Maximum gap near the Fermi level and maximum atomic spin moment of point defects in crystals that contain zinc

PBEsol calculations in GPAW 26.7.0 give the maximum gap near the Fermi level and maximum atomic spin moment of the 7 point defects in crystals that contain zinc listed here.

| crystal | crystal structure | defect | max. gap near the Fermi level (eV) | max. spin moment of an atom (μB) |
|---|---|---|---|---|
| Mg3ZnO4 | C2/m | Mg vacancy (site 2 of 2), cell of 31 atoms | 3.353 | 0.115 |
| ZnS | zinc blende | 6.25% Co | 0.967 | 2.101 |
| ZnO | wurtzite | 5.56% N | 0.527 | 0.125 |
| K4ZnAs2 | R-3m | Au-doped, cell of 28 atoms | 0.607 | 0.114 |
| Zn3SeS2 | R3 | Bi-doped, cell of 24 atoms | 1.698 | 0.208 |
| Zn3CdSeS3 | R3m | Bi-doped, cell of 32 atoms | 1.421 | 0.187 |
| MgZn2Te3 | Imm2 | Bi-doped, cell of 30 atoms | 0.810 | 0.219 |

No clear link between maximum gap near the Fermi level and maximum atomic spin moment appears in these data. The maximum gap near the Fermi level is largest for the Mg vacancy in Mg3ZnO4 and smallest for ZnO with 5.56% N, at 3.353 eV and 0.527 eV.